The table lists the volume per atom, formation energy, density of states near the Fermi level and density of 6 crystals of space group P3m1. All values were calculated with PBE+D3(BJ) in VASP.

| crystal | volume per atom (Å³) | formation energy (eV/atom) | DOS within 0.2 eV of the Fermi level (states/eV per atom) | density (g/cm³) |
|---|---|---|---|---|
| ZrHfPtSe6 | 22.963 | -1.013 | 0.131 | 7.5 |
| Ta2Se3S | 20.352 | -0.877 | 0.767 | 8.6 |
| ZrHfTiTe6 | 27.265 | -0.793 | 0.380 | 7.3 |
| Nb3Te4Se2 | 23.677 | -0.548 | 0.681 | 7.4 |
| Pt3Se5S | 19.301 | -0.386 | 0.219 | 9.7 |
| TaReTeSe3 | 21.589 | -0.319 | 0.834 | 9.4 |

The table shows a trend. Where the density is higher, the volume per atom is mostly smaller. The trend does not hold for TaReTeSe3 and Ta2Se3S. Density: 9.4 g/cm³ for TaReTeSe3, 8.6 g/cm³ for Ta2Se3S. Volume per atom: 21.589 Å³ for TaReTeSe3, 20.352 Å³ for Ta2Se3S. So TaReTeSe3 has the higher density, but its volume per atom is larger.

Why is TaReTeSe3 denser than Ta2Se3S? Not because of packing, since TaReTeSe3 has the larger volume per atom. Its atoms are heavier on average, 122 u against 105 u. That accounts for the difference. Among these crystals, the volume per atom of ZrHfTiTe6 is largest, at 27.265 Å³. The volume per atom of Pt3Se5S is smallest, at 19.301 Å³. Mean volume per atom: 24.177 Å³ for the 3 crystals that contain tellurium, 20.872 Å³ for the others.